We calculated volume per atom and density for 8 crystals of the CdI2 type that contain fluorine. All values come from PBE calculations carried out in VASP.

| crystal | volume per atom (Å³) | density (g/cm³) |
|---|---|---|
| WF2 | 13.59 | 9.0 |
| CuF2 | 14.11 | 4.0 |
| CrF2 | 15.27 | 3.3 |
| CdF2 | 17.05 | 4.9 |
| LaF2 | 20.50 | 4.8 |
| PbF2 | 20.65 | 6.6 |
| Sn2F | 21.67 | 6.5 |
| Y2F | 22.33 | 4.9 |

Among these crystals, WF2 has the highest density, 9.0 g/cm³, and CrF2 has the lowest, 3.3 g/cm³. Knowing the volume per atom of a crystal in this set says little about its density. To obtain the density in g/cm³, the mean atomic mass in u is divided by the volume per atom in Å³, and the result is multiplied by 1.6605.